Listed are 10 crystals that contain oxygen with their maximum atomic spin moment, band gap on the k-point mesh and volume per atom, as calculated with PBE+U in VASP 6.6.1. Zero stands for any gap under 0.1 eV. The mean atomic mass is not a calculated result but follows from the chemical formula.

| crystal | max. spin moment of an atom (μB) | gap on the k-point mesh (eV) | mean atomic mass (u) | volume per atom (Å³) |
|---|---|---|---|---|
| KV3AlO8 (Cm) | 1.08 | 0.86 | 26.68 | 11.17 |
| Na2Zn2Ni4O7 (P4_2nm) | 1.75 | 1.02 | 34.90 | 11.88 |
| BaY2Ni2O7 (I4/mmm) | 1.43 | 0.00 | 45.38 | 12.29 |
| NaVW2O8 (P2/c) | 1.88 | 2.21 | 47.47 | 12.41 |
| Sr3Ni2WO9 (P-3m1) | 1.57 | 0.00 | 47.21 | 12.43 |
| Ni6PbO8 (I4/m) | 1.74 | 0.39 | 45.82 | 14.08 |
| CoGe2PbO7 (Cmcm) | 3.11 | 1.52 | 47.58 | 14.68 |
| Ba2Tl2NiO6 (Aea2) | 1.71 | 0.00 | 76.19 | 16.85 |
| Rb4Fe2NiO6 (C2/m) | 3.00 | 1.81 | 46.79 | 19.34 |
| K4CoO3 (Cc) | 2.54 | 1.15 | 32.92 | 21.17 |

The maximum atomic spin moment broadly follows the band gap on the k-point mesh: crystals whose band gap on the k-point mesh is larger mostly have a larger maximum atomic spin moment. The tendency does not hold for KV3AlO8 and Ba2Tl2NiO6: the band gap on the k-point mesh of KV3AlO8 is larger (0.86 eV against 0.00 eV), while its maximum atomic spin moment is smaller (1.08 μB against 1.71 μB). For the 6 crystals that contain nickel, the mean band gap on the k-point mesh is 0.54 eV, against 1.44 eV for the others. Calculations of this kind do not show whether all of these crystals can be made, and some exist only on paper.